The band gaps of crystals of space group C2/c

For a first look at crystals of space group C2/c, the table shows the band gaps of 11 of them, as calculated with LDA in Quantum ESPRESSO. A different method, PBE, was used earlier to relax the crystal structures. One column is different from the rest: the mean atomic mass follows from the formula and is not a calculated result.

```
crystal   band gap (eV)  mean atomic mass (u)
NbAg3O4            1.06                 60.06
VAg3O4             0.90                 54.82
ScTaO4             3.67                 48.32
ScGaInN3           1.50                 45.25
NaLiGe2            0.17                 43.80
YNbO4              3.62                 40.97
YScGaN3            0.90                 40.93
Y2C2N4O            3.35                 30.43
TiVO4              0.00                 27.13
NaLiC2             3.37                 13.49
Li2CO3             4.95                 12.31
```

The largest band gap belongs to Li2CO3 (4.95 eV), and the smallest to TiVO4 (0.00 eV). Knowing the band gap of a crystal here does not tell you much about its mean atomic mass. Averaged over the 3 crystals that contain carbon, the band gap is 3.89 eV. Over all the others, it is 1.48 eV.